Below are the minimum direct gaps of 9 crystals that contain zinc. We calculated them with HSE06@PBE, using GPAW 26.7.0. The calculations used structures already relaxed with a different method, PBE. Unlike the other values, the mean atomic mass is simply worked out from the formula.

| crystal | minimum direct gap (eV) | mean atomic mass (u) |
|---|---|---|
| ZnBe3O4 (Amm2) | 5.46 | 20 |
| Mg5ZnO6 (Cmmm) | 5.31 | 24 |
| Mg3ZnO4 (Cm) | 4.21 | 25 |
| Zn4GaInO7 (P6_3/mmc) | 2.67 | 43 |
| Zn2In2O5 (P6_3/mmc) | 2.33 | 49 |
| ZnCdPt2F12 (P-1) | 4.07 | 50 |
| Mg5ZnSe6 (Cmmm) | 1.50 | 55 |
| Zn2CdS3 (Imm2) | 2.56 | 57 |
| Zn4Te2SeS (P3m1) | 1.12 | 78 |

Here mean atomic mass and minimum direct gap mostly move in opposite directions. A higher mean atomic mass usually comes with a smaller minimum direct gap. Compare ZnCdPt2F12 and Zn4GaInO7. ZnCdPt2F12 has the higher mean atomic mass, 50 u against 43 u. But its minimum direct gap, 4.07 eV, is larger than the 2.67 eV of Zn4GaInO7. Take the averages. The 5 crystals that contain oxygen come to 4.00 eV in minimum direct gap, and the rest to 2.31 eV. Calculations like these do not tell us whether every crystal here can be made. Some exist only on paper.